**Values of density and volume per atom across crystals that contain iridium**

For 16 crystals that contain iridium, the density and volume per atom were calculated with PBEsol using VASP 6.6.1 and are given below.

```
crystal      structure  density (g/cm³)  volume per atom (Å³)
Al3CoIr2         P-3m1             11.4                  12.8
IrRuMo2Si8        Cmmm              6.5                  15.0
GdIr3             R-3m             17.5                  17.4
Ni6IrRuSi8          Pm              7.3                  12.3
IrMoO5            Pmma              7.7                  11.4
Al2CuIr           P3m1              9.1                  14.1
Al8Co3Ir5         Pmmm             11.1                  12.6
HfTiIr2Si4          Pm             10.3                  14.5
AlCoIrW           P4mm             14.7                  13.0
ScIr3       Cu3Au type             17.4                  14.8
Al4Ir3            C2/m              9.7                  16.8
NiIr3       Cu3Au type             19.7                  13.4
IrSbTe          Pca2_1             11.2                  21.9
BaIr2B2         I4/mmm             10.4                  17.3
Ti4Pd3Ir        P4/mmm              9.6                  15.1
RhIr3       Cu3Au type             20.3                  13.9
```

No consistent trend connects the density with the volume per atom here. Dividing the mean atomic mass (in u) by the volume per atom (in Å³) and multiplying by 1.6605 yields the density in g/cm³. Al3CoIr2 (density 11.4 g/cm³, volume per atom 12.8 Å³) and IrSbTe (density 11.2 g/cm³, volume per atom 21.9 Å³) match in density but not in volume per atom. The 3 crystals that contain cobalt have a mean volume per atom of 12.8 Å³, the others one of 15.2 Å³.